Runs in VASP with PBE gave the maximum atomic spin moments of the 9 crystals of space group Cm listed in the table. The calculations started from structures already relaxed with PBEsol. The mean atomic mass was added from the formula and did not come from the calculations.

| crystal | max. spin moment of an atom (μB) | mean atomic mass (u) |
|---|---|---|
| NbVMn2O7 | 4.274 | 33 |
| MnFeP2 | 0.632 | 43 |
| Cs2Cu2Br3Cl3 | 0.477 | 74 |
| Co2WSnO7 | 2.542 | 48 |
| Co2WGeO7 | 2.533 | 44 |
| CoNiPd2 | 1.926 | 83 |
| Hf2MnAs2 | 2.478 | 112 |
| Co2WSiO7 | 2.562 | 40 |
| Hf2CoNi2PtSi4 | 0.373 | 84 |

NbVMn2O7 came out with the largest maximum atomic spin moment (4.274 μB), while Hf2CoNi2PtSi4 had the smallest maximum atomic spin moment (0.373 μB). The table showed a tendency for the mean atomic mass to be lower in crystals whose maximum atomic spin moment was larger.

One case ran the other way: Hf2MnAs2, with the larger maximum atomic spin moment (2.478 μB against 0.477 μB for Cs2Cu2Br3Cl3), had a mean atomic mass of 112 u, higher than the 74 u of Cs2Cu2Br3Cl3. The mean maximum atomic spin moment was 2.978 μB among the 4 crystals that contain oxygen and 1.177 μB among the rest.